Here are 12 crystals of space group R3m. The volume per atom and density of states near the Fermi level in each row come from r2SCAN+D3(BJ) calculations run in VASP.

| crystal | volume per atom (Å³) | DOS within 0.2 eV of the Fermi level (states/eV per atom) |
|---|---|---|
| InBAsP | 18.1 | 0.237 |
| Ge3Sn | 25.6 | 0.032 |
| GePbAs2 | 30.2 | 0.057 |
| AlIn4As3N2 | 21.5 | 0.132 |
| SbAs | 25.5 | 0.064 |
| AlBSb2 | 23.5 | 0.020 |
| NbSe2 | 22.0 | 0.916 |
| VS2 | 16.7 | 0.825 |
| Ga3SbTe6 | 28.2 | 0.315 |
| InBSb2 | 25.8 | 0.146 |
| GeP | 21.7 | 0.023 |
| GaBSb2 | 23.0 | 0.025 |

The volume per atom ranges from 16.7 Å³ for VS2 up to 30.2 Å³ for GePbAs2. Knowing the density of states near the Fermi level of a crystal in this table tells us little about its volume per atom. AlBSb2 23.5 Å³, GaBSb2 23.0 Å³, InBSb2 25.8 Å³. Going down the group, the volume per atom does not move in one direction throughout.